Calculated maximum zone-centre phonon frequencies without LO shift for a set of crystals that contain chlorine

The table below lists the maximum zone-centre phonon frequencies without LO shift of 10 crystals that contain chlorine, calculated with PET-OMat-S in UPET. The mean atomic mass is not a calculated result. It follows directly from the chemical formula.

| crystal | structure | mean atomic mass (u) | max. phonon at Γ, no LO shift (cm⁻¹) |
|---|---|---|---|
| RbKInAgCl6 | F-43m | 56.00 | 267.66 |
| Cs2YInBrCl5 | I4mm | 72.67 | 259.78 |
| Sr2NCl | R-3m | 56.17 | 364.91 |
| ZnHgBiCl | P3m1 | 127.60 | 166.73 |
| Cs3BiSbCl9 | P3m1 | 74.89 | 288.56 |
| CsRbCl8 | Pc | 50.20 | 378.47 |
| ZnSnPbCl6 | P312 | 67.11 | 244.43 |
| Li6NCl3 | I4/m | 16.20 | 671.07 |
| Ni2NCl | P3m1 | 41.71 | 695.10 |
| CsAu2Cl3 | Cmcm | 105.53 | 288.74 |

Of all the crystals in the table, Ni2NCl has the highest maximum zone-centre phonon frequency without LO shift (695.10 cm⁻¹) and ZnHgBiCl has the lowest maximum zone-centre phonon frequency without LO shift (166.73 cm⁻¹). Crystals with a higher maximum zone-centre phonon frequency without LO shift tend to have a lower mean atomic mass, though not without exceptions.

Compare CsAu2Cl3 and ZnSnPbCl6. The maximum zone-centre phonon frequency without LO shift of CsAu2Cl3 (288.74 cm⁻¹) is higher than that of ZnSnPbCl6 (244.43 cm⁻¹), but the mean atomic mass of CsAu2Cl3 (105.53 u) is higher than that of ZnSnPbCl6 (67.11 u). Mean maximum zone-centre phonon frequency without LO shift: 577.03 cm⁻¹ for the 3 crystals that contain nitrogen, 270.62 cm⁻¹ for all others.